Results for point defects in crystals that contain nitrogen, gap between filled and empty levels, maximum atomic spin moment, outward shift of the neighbours and defect formation energy

All 8 point defects in crystals that contain nitrogen in the table were run with PBEsol in the unnamed code, and the columns give gap between filled and empty levels, maximum atomic spin moment, outward shift of the neighbours and defect formation energy.

| crystal | crystal structure | defect | gap between filled and empty levels (eV) | max. spin moment of an atom (μB) | mean outward shift of neighbours (Å) | defect formation energy (eV) |
|---|---|---|---|---|---|---|
| Si2N2O | Cmc2_1 | N vacancy, cell of 29 atoms | 0.65 | 0.1 | -0.09 | 5.61 |
| ZrHf2Si3N8 | P1 | N vacancy (site 1 of 8), cell of 27 atoms | 0.15 | 0.1 | 0.07 | 3.83 |
| Mg2SiSnN4 | Pc | N vacancy (site 1 of 4), cell of 31 atoms | 0.07 | 0.1 | 0.10 | 4.80 |
| ZnH4SeN2 | P2_1 | N-on-Se antisite, cell of 32 atoms | 0.03 | 0.6 | -0.11 | 3.49 |
| SiGe3Sn2N8 | R3m | Sn vacancy (4-fold site), cell of 27 atoms | 0.00 | 0.7 | 0.04 | 7.88 |
| Mg3BN3 | P4/mmm | B vacancy, cell of 55 atoms | 0.00 | 0.4 | 0.29 | 5.07 |
| MgZnSi2N4 | Pc | Si vacancy (site 1 of 2), cell of 31 atoms | 0.00 | 0.5 | 0.25 | 11.72 |
| AlGa3In4N8 | Cm | In vacancy (site 1 of 4), cell of 31 atoms | 0.00 | 0.5 | 0.09 | 6.35 |

Mostly, the crystals with a larger maximum atomic spin moment show a smaller gap between filled and empty levels. Compare the N-on-Se antisite in ZnH4SeN2 with the B vacancy in Mg3BN3: the N-on-Se antisite in ZnH4SeN2 has the larger maximum atomic spin moment, 0.6 μB against 0.4 μB, while its gap between filled and empty levels of 0.03 eV is larger than the 0.00 eV of the B vacancy in Mg3BN3.

For these defects, the charge is neutral and the reference for exchanged atoms is the pure elements.